## Scandium-doped crystals compared by substitution energy and distance to the site's neighbours

This table covers 6 scandium-doped crystals. For each, it gives the substitution energy and distance to the site's neighbours, calculated with r2SCAN in GPAW 26.7.0.

```
crystal,crystal structure,defect,substitution energy (eV),mean distance to neighbours (Å)
Ti2Si3C5,P3m1,"Sc-doped, cell of 30 atoms",1.5,2.16
BaH2,Pnma,"Sc-doped, cell of 24 atoms",1.2,2.38
ZrV2,cubic Laves,"Sc-doped, cell of 24 atoms",0.7,3.17
TiB2,P6/mmm,"Sc-doped, cell of 24 atoms",0.6,2.42
HfB2,P6/mmm,"Sc-doped, cell of 24 atoms",0.1,2.51
Rb2NaYF6,Fm-3m,"Sc-doped, cell of 40 atoms",0.1,2.03
```

Here, knowing the substitution energy says little about the distance to the site's neighbours.